Substitution energy and change in volume per atom across phosphorus-doped crystals

The table lists the substitution energy and change in volume per atom of 13 phosphorus-doped crystals, which we calculate with PBEsol in the unnamed code.

| crystal | crystal structure | defect | substitution energy (eV) | change in volume (%) |
|---|---|---|---|---|
| AlHO2 | Pa-3 | P-doped, cell of 32 atoms | 9.007 | 12.2 |
| CaMoO4 | I4_1/a | P-doped, cell of 24 atoms | 6.377 | 6.6 |
| RuO2 | P4_2/mnm | P-doped, cell of 24 atoms | 3.434 | 4.3 |
| WB3 | R-3m | P-doped, cell of 32 atoms | 2.486 | 2.6 |
| ScInS2 | P6_3/mmc | P-doped, cell of 32 atoms | 2.015 | -0.4 |
| ZnO | wurtzite | P-doped, cell of 48 atoms | 2.015 | 1.0 |
| AgBC4N4 | P-43m | P-doped, cell of 40 atoms | 1.674 | 2.1 |
| In2FeS4 | spinel | P-doped, cell of 28 atoms | 1.561 | 0.3 |
| Zn2GaAgSe4 | I-42m | P-doped, cell of 32 atoms | 1.445 | -0.9 |
| TiNbS4 | Cmmm | P-doped, cell of 24 atoms | 1.397 | 0.3 |
| CuInS2 | P-4m2 | P-doped, cell of 32 atoms | 1.171 | 0.0 |
| Re3SnTe4S4 | R3m | P-doped, cell of 48 atoms | 0.772 | 0.0 |
| WN | wurtzite | P-doped, cell of 36 atoms | 0.002 | 1.8 |

P-doped AlHO2 has the highest substitution energy in the table (9.007 eV), and P-doped WN has the lowest substitution energy (0.002 eV). The change in volume per atom mostly increases along with the substitution energy: a higher substitution energy usually comes with a larger change in volume per atom.

Compared with P-doped WN, P-doped ScInS2 has a higher substitution energy (2.015 eV against 0.002 eV) but a smaller change in volume per atom (-0.4 % against 1.8 %), contrary to the trend. The mean substitution energy is 5.208 eV among the 4 crystals that contain oxygen and 1.391 eV among the others.

All defects are neutral, and their energies refer to atoms exchanged with the pure elements.